In this experiment 10 point defects in crystals that contain antimony were calculated with r2SCAN+D3(BJ) in the unnamed code, and their change in volume per atom, distance to the site's neighbours, maximum gap near the Fermi level and substitution energy are set out below.

| crystal | crystal structure | defect | change in volume (%) | mean distance to neighbours (Å) | max. gap near the Fermi level (eV) | substitution energy (eV) |
|---|---|---|---|---|---|---|
| Sb2S3 | Pnma | Se-doped, cell of 40 atoms | 0.90 | 2.66 | 1.46 | 0.194 |
| Mg2InSbN4 | Pmn2_1 | Bi-doped, cell of 32 atoms | 1.24 | 2.11 | 1.30 | 2.025 |
| CuSbS2 | Pnma | Pd-doped, cell of 32 atoms | 0.78 | 2.38 | 0.75 | 0.957 |
| BiSbTeSe2 | R3m | Br-doped, cell of 35 atoms | 0.75 | 3.07 | 0.64 | -0.038 |
| Al2In2Sb3As | Pm | P-doped, cell of 32 atoms | -0.65 | 2.52 | 0.57 | 0.041 |
| InSbTe2S | R3m | Se-doped, cell of 35 atoms | -0.28 | 2.79 | 0.50 | -0.185 |
| InSb | zinc blende | Sc-doped, cell of 32 atoms | 0.20 | 2.83 | 0.48 | -0.669 |
| Sb2TeSe2 | R3m | P-doped, cell of 35 atoms | -1.26 | 2.86 | 0.48 | 1.261 |
| Sb2AsS2 | C2/m | Bi-doped, cell of 30 atoms | 2.53 | 2.86 | 0.38 | 0.268 |
| Sb2Te2Se | R-3m | Pb-doped, cell of 35 atoms | -0.04 | 3.11 | 0.27 | -0.372 |

On the whole, the maximum gap near the Fermi level is smaller where the distance to the site's neighbours is larger. A departure from this is found for Br-doped BiSbTeSe2 and Sc-doped InSb. Although the distance to the site's neighbours of Br-doped BiSbTeSe2 is larger (3.07 Å versus 2.83 Å), its maximum gap near the Fermi level is larger (0.64 eV versus 0.48 eV). A further exception is Se-doped Sb2S3: its distance to the site's neighbours of 2.66 Å is larger than the 2.38 Å of Pd-doped CuSbS2, yet its maximum gap near the Fermi level of 1.46 eV is larger than the 0.75 eV of Pd-doped CuSbS2. No crystal in the table exceeds Pb-doped Sb2Te2Se in distance to the site's neighbours (3.11 Å), and none falls below Bi-doped Mg2InSbN4 (2.11 Å). Defect energies are for neutral defects, with atoms exchanged with the pure elements.